This exercise uses 9 films that contain tantalum. Their mean nearest-neighbour distance and surface energy come from calculations with r2SCAN in VASP.

\begin{tabular}{lrrrr}
\hline
crystal & crystal structure & film & mean nearest-neighbour distance (Å) & surface energy (J/m²) \\
\hline
TaW2Mo2(100) & C2/m & 6.5 Å & 2.64 & 3.732 \\
TaP(110) & I4\_1md & 5.9 Å & 2.46 & 2.388 \\
HfTaN2(11-20) & P-6m2 & 4.5 Å & 2.04 & 2.534 \\
TaW3Si8(001) & C2/m & 4.0 Å & 2.51 & 2.421 \\
TaMo2(100) & Fmmm & 7.9 Å & 2.64 & 3.516 \\
Ta2NbP3(10-10) & P-62m & 19.7 Å & 2.51 & 2.650 \\
MgTaN2(110) & P4/mmm & 8.7 Å & 2.11 & 1.347 \\
TaNb2Al9(001) & Immm & 5.7 Å & 2.70 & 2.154 \\
HfTa2Ge6(001) & C222 & 13.7 Å & 2.67 & 2.035 \\
\hline
\end{tabular}

Sort the crystals by surface energy. The mean nearest-neighbour distance then rises and falls without a clear trend. TaNb2Al9(001) has the largest mean nearest-neighbour distance in the table, 2.70 Å. The smallest mean nearest-neighbour distance belongs to HfTaN2(11-20), with 2.04 Å.